The table below lists the formation energy and Fermi velocity of 9 crystals that contain copper, calculated with PBE in CP2K 2026.2. The mean atomic mass requires no calculation of the kind reported here, since it is fixed by the chemical formula.

```
crystal,structure,formation energy (eV/atom),mean Fermi velocity (×10⁵ m/s),mean atomic mass (u)
Cu2Pt,Immm,-0.1127,6.3,107
Ni2CuSb,Heusler,0.0024,5.8,76
CuAgPd2,C2/m,-0.0493,5.7,96
Ta2AlCu,Pmmm,-0.0602,3.9,113
ZnNiCuPt,Pmm2,-0.1924,4.0,96
AlCu,C2/m,-0.2115,9.5,45
InCu,R-3m,0.1869,11.8,89
TiCu2Au,F-43m,-0.1833,3.2,93
TiCu,WC type,0.0876,2.7,56
```

Within this set, the mean atomic mass offers no reliable guide to the Fermi velocity.